The table below lists the work function and density of states near the Fermi level of 6 films that contain indium. I calculate all values with LDA in GPAW. For the structures, I rely on relaxations done with r2SCAN before the present calculations.

```
crystal         crystal structure    film  work function (eV)  DOS within 0.2 eV of the Fermi level (states/eV per atom)
V2In(110)                  I4/mmm   4.5 Å               4.766                                                        1.3
Zr3AlIn2(110)              P4/mmm   6.5 Å               4.006                                                        1.1
Cr2In(110)                 I4/mmm  10.6 Å               4.846                                                        1.0
InAgSn(11-20)                P3m1   3.5 Å               4.582                                                        0.8
InAs(110)               rock salt  12.0 Å               4.855                                                        0.6
AlInAs2(10-10)              P-3m1  10.0 Å               5.167                                                        0.5
```

I see a tendency for the work function to be smaller in crystals whose density of states near the Fermi level is higher. Compare V2In(110) with Zr3AlIn2(110). The density of states near the Fermi level is 1.3 states/eV per atom for V2In(110) and 1.1 states/eV per atom for Zr3AlIn2(110). The work function is 4.766 eV and 4.006 eV. So V2In(110) has the higher density of states near the Fermi level and yet the larger work function. Of all the crystals here, V2In(110) comes out with the highest density of states near the Fermi level (1.3 states/eV per atom), while AlInAs2(10-10) has the lowest (0.5 states/eV per atom).